# Crystals that contain fluorine, calculated longitudinal speed of sound, Poisson's ratio and transverse speed of sound

Below are calculated values of the longitudinal speed of sound, Poisson's ratio and transverse speed of sound for 7 crystals that contain fluorine. The method throughout was vdW-DF-C09, run in SIESTA 5.4.2.

| crystal | structure | longitudinal speed of sound (km/s) | Poisson's ratio | transverse speed of sound (km/s) |
|---|---|---|---|---|
| Cs2BrF | P4/mbm | 2.74 | 0.2956 | 1.47 |
| Cs2ClF | P4/mbm | 2.97 | 0.2799 | 1.64 |
| HfNF | half-Heusler | 5.16 | 0.3826 | 2.25 |
| KNaZn2F6 | Fm-3m | 5.88 | 0.2963 | 3.16 |
| CaSiF6 | Fm-3m | 6.55 | 0.3244 | 3.34 |
| ZrNF | half-Heusler | 7.20 | 0.3497 | 3.46 |
| CsKMg2F6 | Fm-3m | 6.05 | 0.2302 | 3.58 |

By and large, the transverse speed of sound rises with the longitudinal speed of sound. Crystals whose longitudinal speed of sound is higher tend to have a transverse speed of sound that is higher. Compare CaSiF6 and CsKMg2F6. Although CaSiF6 has the higher longitudinal speed of sound (6.55 km/s, with 6.05 km/s for CsKMg2F6), its transverse speed of sound is lower, at 3.34 km/s against 3.58 km/s.